The following table gathers 18 crystals of space group I4/mmm. For each of them, the density, c-axis product of resistivity and mean free path and volume per atom were obtained by calculation with PBEsol in VASP 6.6.1.

```
crystal    density (g/cm³)  c-axis product of resistivity and mean free path (×10⁻¹⁶ Ω m²)  volume per atom (Å³)
SrFe2Bi2              8.81                                                         104.562                 23.26
Zr2Cd                 7.64                                                          15.423                 21.36
Ag3Sn                10.09                                                          12.468                 18.20
LaCu2Si2              6.45                                                          14.418                 16.60
Au3Pt                19.83                                                           9.644                 16.45
AgW2                 16.54                                                          12.436                 15.91
LaNi2Si2              6.54                                                           9.414                 15.87
Ti2AlPt               8.69                                                          12.550                 15.18
Ta2CuRu              14.59                                                           7.977                 14.98
Ti2Cu                 5.94                                                          15.292                 14.83
Ti3Ru2                7.94                                                          69.550                 14.47
Al4Ni                 3.83                                                          11.272                 14.45
TaSi2                 9.10                                                          15.379                 14.42
ScNi2Si2              5.35                                                           6.343                 13.57
Zr3C2N                6.93                                                          13.950                 12.44
LuNi2SiB2             7.70                                                          12.096                 12.30
LuFe2B2C              8.47                                                          14.694                 10.46
Ti3C2N                5.19                                                          11.401                  9.69
```

- The largest c-axis product of resistivity and mean free path in the table belongs to SrFe2Bi2 (104.562 ×10⁻¹⁶ Ω m²), the smallest to ScNi2Si2 (6.343 ×10⁻¹⁶ Ω m²).
- For the crystals at hand, the volume per atom does not follow the c-axis product of resistivity and mean free path in any recognisable way.
- For Zr2Cd the c-axis product of resistivity and mean free path is 15.423 ×10⁻¹⁶ Ω m², for Ti2Cu it is 15.292 ×10⁻¹⁶ Ω m², hardly different. The volume per atom of the two, 21.36 Å³ and 14.83 Å³, differs clearly.